The table below lists the density of states near the Fermi level, work function and maximum atomic spin moment of 13 films with (100) faces, as calculated with r2SCAN in VASP. The calculations were performed on structures previously relaxed with PBEsol.

```
crystal	crystal structure	film	DOS within 0.2 eV of the Fermi level (states/eV per atom)	work function (eV)	max. spin moment of an atom (μB)
EuRh2As2(100)	I4/mmm	4.0 Å	1.08	4.628	6.474
CaMnSn(100)	P4/nmm	4.4 Å	0.70	3.160	4.064
Mn2Fe2Co(100)	C2/m	11.5 Å	0.82	4.104	3.665
MgMnGe(100)	P4/nmm	3.8 Å	0.60	3.973	3.490
FeNi(100)	P4/nmm	6.1 Å	0.80	4.152	3.078
MnFe6(100)	C2/m	8.7 Å	0.81	4.232	2.939
VRh2Sn(100)	I4/mmm	6.0 Å	0.85	4.394	2.298
CoCu2(100)	I4/mmm	6.1 Å	0.57	4.402	1.963
CoNi2Cu2Ru(100)	–	12 Å, Ru at the surface	0.74	5.392	1.942
CoCu3Ag(100)	–	7 Å, Ag at the surface	0.44	4.436	1.934
NbVN2(100)	Imm2	7.1 Å	0.17	4.043	1.599
VO2(100)	P4_2/mnm	9.1 Å	0.32	5.992	1.414
CaCo2P2(100)	I4/mmm	5.7 Å	0.46	4.051	0.001
```

At one end of the range lies EuRh2As2(100), whose density of states near the Fermi level of 1.08 states/eV per atom is the highest in the table. At the other end lies NbVN2(100), with 0.17 states/eV per atom. A tendency can be seen in the table: where the density of states near the Fermi level is higher, the maximum atomic spin moment is usually larger too. An exception to this is found in VRh2Sn(100) and CaMnSn(100). The density of states near the Fermi level of VRh2Sn(100) is higher (0.85 states/eV per atom against 0.70 states/eV per atom), yet its maximum atomic spin moment is smaller, at 2.298 μB compared with 4.064 μB. Averaged over the 3 crystals that contain vanadium, the density of states near the Fermi level comes to 0.45 states/eV per atom, against 0.70 states/eV per atom for the crystals that do not.